Point defects in crystals that contain selenium compared by distance to the site's neighbours and maximum atomic spin moment

rVV10 calculations in the unnamed code gave the distance to the site's neighbours and maximum atomic spin moment listed here for 11 point defects in crystals that contain selenium.

```
crystal     crystal structure                      defect  mean distance to neighbours (Å)  max. spin moment of an atom (μB)
In2SeS                 P6_3mc   N-doped, cell of 32 atoms                            2.194                             0.360
VSe2                CdI2 type   S-doped, cell of 27 atoms                            2.364                             0.840
GeSe                     Pnma  Co-doped, cell of 32 atoms                            2.382                             2.167
VWTe2Se2                P-6m2   S-doped, cell of 24 atoms                            2.471                             0.857
Sn2SeS                 Pmn2_1                    12.5% Al                            2.502                             0.189
WSe2                 P6_3/mmc  Fe-doped, cell of 24 atoms                            2.504                             1.977
TaSe2                P6_3/mmc                       25% V                            2.554                             0.877
V2Mo2Te7Se               P3m1                    16.7% Fe                            2.665                             1.458
MoSe2                P6_3/mmc                    12.5% Ca                            2.747                             0.423
InSe                 P6_3/mmc                    6.25% Re                            2.766                             2.094
InBi3Se6                   Cm  Si-doped, cell of 30 atoms                            2.905                             0.229
```

The distance to the site's neighbours does not follow the maximum atomic spin moment in any clear way here. The largest distance to the site's neighbours belongs to Si-doped InBi3Se6 (2.905 Å), the smallest to N-doped In2SeS (2.194 Å).